### Table of mean nearest-neighbour distance, basal-plane product of resistivity and mean free path and formation energy for crystals that contain copper

The table below lists the mean nearest-neighbour distance, basal-plane product of resistivity and mean free path and formation energy of 8 crystals that contain copper, as I calculated them with PBEsol in VASP.

```json
[
  {"crystal": "Cu2Ru (CdI2 type)", "mean nearest-neighbour distance (Å)": 2.54, "basal-plane product of resistivity and mean free path (×10⁻¹⁶ Ω m²)": 5.331, "formation energy (eV/atom)": 0.208},
  {"crystal": "CuAgSb2 (P-3m1)", "mean nearest-neighbour distance (Å)": 2.70, "basal-plane product of resistivity and mean free path (×10⁻¹⁶ Ω m²)": 9.341, "formation energy (eV/atom)": 0.034},
  {"crystal": "NiCu2Pt (R-3m)", "mean nearest-neighbour distance (Å)": 2.50, "basal-plane product of resistivity and mean free path (×10⁻¹⁶ Ω m²)": 6.719, "formation energy (eV/atom)": -0.021},
  {"crystal": "Al2Cu3Ag (P3m1)", "mean nearest-neighbour distance (Å)": 2.58, "basal-plane product of resistivity and mean free path (×10⁻¹⁶ Ω m²)": 9.237, "formation energy (eV/atom)": -0.036},
  {"crystal": "Al2Cu2Ag (R-3m)", "mean nearest-neighbour distance (Å)": 2.59, "basal-plane product of resistivity and mean free path (×10⁻¹⁶ Ω m²)": 10.765, "formation energy (eV/atom)": -0.045},
  {"crystal": "Al2NiCu2 (R3m)", "mean nearest-neighbour distance (Å)": 2.50, "basal-plane product of resistivity and mean free path (×10⁻¹⁶ Ω m²)": 8.302, "formation energy (eV/atom)": -0.129},
  {"crystal": "In2CuRh (P4/mmm)", "mean nearest-neighbour distance (Å)": 2.77, "basal-plane product of resistivity and mean free path (×10⁻¹⁶ Ω m²)": 13.095, "formation energy (eV/atom)": -0.163},
  {"crystal": "Al3NiCu (P3m1)", "mean nearest-neighbour distance (Å)": 2.43, "basal-plane product of resistivity and mean free path (×10⁻¹⁶ Ω m²)": 13.017, "formation energy (eV/atom)": -0.436}
]
```

I find that a larger basal-plane product of resistivity and mean free path usually goes with a lower formation energy here. One deviation concerns CuAgSb2 and Al2NiCu2: with 9.341 ×10⁻¹⁶ Ω m² against 8.302 ×10⁻¹⁶ Ω m², CuAgSb2 has the larger basal-plane product of resistivity and mean free path, yet its formation energy, 0.034 eV/atom, is higher than the -0.129 eV/atom of Al2NiCu2. A similar basal-plane product of resistivity and mean free path does not mean a similar formation energy here: In2CuRh (13.095 ×10⁻¹⁶ Ω m²) and Al3NiCu (13.017 ×10⁻¹⁶ Ω m²) have a formation energy of -0.163 eV/atom and -0.436 eV/atom. The basal-plane product of resistivity and mean free path of In2CuRh, 13.095 ×10⁻¹⁶ Ω m², is the largest in the table, and that of Cu2Ru, 5.331 ×10⁻¹⁶ Ω m², is the smallest.